Survey of crystals of three elements: minimum optical phonon frequency, density and volume per atom

For 13 crystals of three elements, the minimum optical phonon frequency, density and volume per atom were calculated with PET-OMat-S+D3(BJ), using UPET 0.3.1. The table collects the results.

<table>
<tr><th>crystal</th><th>min. optical phonon at Γ (cm⁻¹)</th><th>density (g/cm³)</th><th>volume per atom (Å³)</th></tr>
<tr><td>Al4PN3 (P-6m2)</td><td>-413</td><td>2.2</td><td>17.425</td></tr>
<tr><td>Al3Ga5Te8 (P3m1)</td><td>11</td><td>5.0</td><td>30.024</td></tr>
<tr><td>GaInSe2 (P6_3mc)</td><td>18</td><td>5.3</td><td>26.959</td></tr>
<tr><td>Bi6TeSe5 (P3m1)</td><td>18</td><td>8.2</td><td>29.964</td></tr>
<tr><td>Sb2Te2Se (C2/m)</td><td>30</td><td>6.6</td><td>29.290</td></tr>
<tr><td>Cd2Sb2Te5 (P-3m1)</td><td>31</td><td>6.9</td><td>29.486</td></tr>
<tr><td>CdHgCl4 (C2/m)</td><td>35</td><td>4.9</td><td>25.700</td></tr>
<tr><td>GaIn2As3 (P3m1)</td><td>36</td><td>5.4</td><td>26.723</td></tr>
<tr><td>As3PSe6 (Pm)</td><td>55</td><td>5.3</td><td>22.664</td></tr>
<tr><td>ZnBeSe2 (P3m1)</td><td>71</td><td>4.9</td><td>19.634</td></tr>
<tr><td>BiClO (P4/nmm)</td><td>72</td><td>7.7</td><td>18.616</td></tr>
<tr><td>Lu2Si2O7 (C2/m)</td><td>92</td><td>6.3</td><td>12.477</td></tr>
<tr><td>Gd2SO2 (P-3m1)</td><td>102</td><td>7.4</td><td>16.892</td></tr>
</table>

The minimum optical phonon frequency ranges from -413 cm⁻¹ for Al4PN3 to 102 cm⁻¹ for Gd2SO2. There is a tendency for the minimum optical phonon frequency to be lower in crystals whose volume per atom is larger. The tendency does not hold for Cd2Sb2Te5 and Al4PN3. The volume per atom of Cd2Sb2Te5 is larger (29.486 Å³ against 17.425 Å³), but its minimum optical phonon frequency is higher (31 cm⁻¹ against -413 cm⁻¹).

Negative entries in the table denote imaginary phonon frequencies. Where they occur, the structure is not stable in the form given.